Listed below are 13 point defects in crystals that contain germanium together with their distance to the site's neighbours, change in volume per atom and density of states near the Fermi level, each obtained from a PBEsol calculation in VASP 6.6.1.

| crystal | crystal structure | defect | mean distance to neighbours (Å) | change in volume (%) | DOS within 0.4 eV of the Fermi level (states/eV per atom) |
|---|---|---|---|---|---|
| Pd2Pt2Si3Ge | Pm | 16.7% Bi, −1.6% biaxial strain in the (001) plane | 3.00 | 8.909 | 0.372 |
| Ti4Ni4Si3Ge | Pm | 25% Sc | 2.76 | 3.075 | 0.645 |
| Ni3PtSi3Ge | Pm | 16.7% Pd | 2.58 | 2.893 | 0.295 |
| Si2GeC | P-4m2 | 12.5% Bi | 2.55 | 2.459 | 0.203 |
| LaRhGe3 | I4mm | Sn-doped, cell of 25 atoms | 2.68 | 1.773 | 0.322 |
| Si7Ge | R-3m | Sb-doped, +0.8% biaxial strain in the (0001) plane, cell of 32 atoms | 2.71 | 1.699 | 0.451 |
| AlMoGe | P3_212 | Sb-doped, cell of 27 atoms | 2.78 | 1.650 | 0.487 |
| Si4GeC | Pm | Sb-doped, cell of 36 atoms | 2.25 | 1.173 | 0.216 |
| Si3Ge4Sn3C2 | Pmm2 | 25% As | 2.53 | 0.881 | 0.275 |
| Si7Ge4C3 | Imm2 | 7.14% Ga | 2.12 | 0.561 | 0.125 |
| Hf2Ge | I4/mcm | Ti-doped, cell of 24 atoms | 3.15 | -0.860 | 0.466 |
| SiGe5Sn2 | P3m1 | 20% P | 2.53 | -0.934 | 0.343 |
| Ge2SnPb | Pmm2 | 25% In | 2.76 | -1.135 | 0.240 |

There is a general tendency for the density of states near the Fermi level to be higher where the distance to the site's neighbours is larger, although the pattern is not strict. Ge2SnPb with 25% In and SiGe5Sn2 with 20% P illustrate an exception: the distance to the site's neighbours of Ge2SnPb with 25% In (2.76 Å) is larger than that of SiGe5Sn2 with 20% P (2.53 Å), but the density of states near the Fermi level of Ge2SnPb with 25% In (0.240 states/eV per atom) is lower than that of SiGe5Sn2 with 20% P (0.343 states/eV per atom). The highest density of states near the Fermi level in the table belongs to Ti4Ni4Si3Ge with 25% Sc (0.645 states/eV per atom). The lowest density of states near the Fermi level belongs to Si7Ge4C3 with 7.14% Ga (0.125 states/eV per atom).